# Zirconium-doped crystals that contain oxygen: gap between filled and empty levels and substitution energy

We calculated the gap between filled and empty levels and substitution energy of 8 zirconium-doped crystals that contain oxygen. The method was PBE, and the program was CP2K 2026.2.

\begin{tabular}{lrrrr}
\hline
crystal & crystal structure & defect & gap between filled and empty levels (eV) & substitution energy (eV) \\
\hline
BaTiO3 & Amm2 & Zr-doped, +0.5\% biaxial strain in the (001) plane, cell of 30 atoms & 2.342 & -0.79 \\
In2CdO4 & spinel & Zr-doped, cell of 28 atoms & 0.000 & -4.59 \\
HfTi2O6 & C2 & Zr-doped, cell of 36 atoms & 3.685 & 0.56 \\
La2O3 & P-3m1 & Zr-doped, cell of 30 atoms & 0.000 & 2.02 \\
TiO2 & Pbca & Zr-doped, cell of 48 atoms & 2.391 & -0.79 \\
Al2O3 & C2/m & Zr-doped, cell of 30 atoms & 0.439 & 2.24 \\
Ba2SrTi3O9 & P4mm & Zr-doped, cell of 30 atoms & 2.400 & -0.88 \\
AlGaIn2O6 & P-6m2 & Zr-doped, cell of 30 atoms & 0.000 & -4.00 \\
\hline
\end{tabular}

Splitting the table helps here. The 4 crystals that contain titanium average 2.704 eV in gap between filled and empty levels, and the rest average 0.110 eV. Knowing the gap between filled and empty levels of a crystal in this table does not help predict its substitution energy. All defects are neutral. Their energies refer to atoms exchanged with the pure elements.